# Computed effective electron mass and lattice parameter a of crystals of space group Pc that contain sulfur

The effective electron mass and lattice parameter a given here for 10 crystals of space group Pc that contain sulfur came from PBEsol calculations run in VASP 6.6.1. The mean atomic mass was worked out from the formula and was not part of the computed results. These calculations did not show whether all of these crystals can be made, and some of them exist only on paper.

| crystal | electron mass (mₑ) | a (Å) | mean atomic mass (u) |
|---|---|---|---|
| Cs2H2SeSO8 | 0.9 | 8.27 | 36.2 |
| ZrHfS4 | 0.8 | 6.08 | 66.3 |
| HfSnS4 | 0.6 | 5.96 | 70.9 |
| BaHg2Si2S7 | 0.4 | 6.67 | 68.3 |
| Li2Ga2SO3 | 0.4 | 5.38 | 29.2 |
| Li2Ga2S3O | 0.4 | 5.82 | 33.2 |
| ZnAg2SiSO3 | 0.2 | 5.77 | 48.7 |
| MgCdSeS | 0.2 | 7.19 | 61.9 |
| Ga2Cu2SeS3 | 0.1 | 6.52 | 55.2 |
| ZnCd2HgS4 | 0.1 | 7.01 | 77.4 |

No clear connection between the effective electron mass and the mean atomic mass appeared in these data.